**Distance to the site's neighbours, change in volume per atom and maximum gap near the Fermi level for point defects in crystals that contain oxygen**

Calculated values of distance to the site's neighbours, change in volume per atom and maximum gap near the Fermi level are reported here for 8 point defects in crystals that contain oxygen. They were obtained with SIESTA at the revPBE level.

| crystal | crystal structure | defect | mean distance to neighbours (Å) | change in volume (%) | max. gap near the Fermi level (eV) |
|---|---|---|---|---|---|
| ZrTiPb2O6 | P4mm | 16.7% Cl | 2.501 | 43.517 | 1.8 |
| BaZr2PbO6 | Pmm2 | 16.7% F | 2.298 | 2.638 | 1.9 |
| Mn3O4 | I4_1/amd | Cd-doped, cell of 28 atoms | 2.191 | 1.820 | 0.3 |
| TiO2 | P4_2/mnm | F-doped, −1.2% biaxial strain in the (001) plane, cell of 24 atoms | 2.145 | 0.819 | 2.1 |
| MgZn4O5 | R3m | 8.33% Ga | 1.942 | 0.797 | 0.8 |
| ScSbO4 | I-4 | 6.25% F | 2.243 | −0.129 | 1.7 |
| MgZnO2 | P4/mmm | Li-doped, −1.5% biaxial strain in the (001) plane, cell of 32 atoms | 2.162 | −0.486 | 2.2 |
| TaNbO5 | Pm | Mo-doped, cell of 28 atoms | 1.971 | −0.640 | 1.4 |

Across the table, the distance to the site's neighbours is largest for ZrTiPb2O6 with 16.7% Cl (2.501 Å) and smallest for MgZn4O5 with 8.33% Ga (1.942 Å). As a rule, though not in every case, the distance to the site's neighbours is larger for crystals whose change in volume per atom is larger. F-doped TiO2 and ScSbO4 with 6.25% F provide a counterexample. The change in volume per atom of F-doped TiO2 is larger (0.819 % against −0.129 %), but the distance to the site's neighbours of F-doped TiO2 is smaller (2.145 Å against 2.243 Å). MgZn4O5 with 8.33% Ga and Li-doped MgZnO2 also run counter to the trend: although the change in volume per atom of MgZn4O5 with 8.33% Ga is larger (0.797 % compared with −0.486 %), its distance to the site's neighbours, at 1.942 Å, is smaller than that of Li-doped MgZnO2, at 2.162 Å.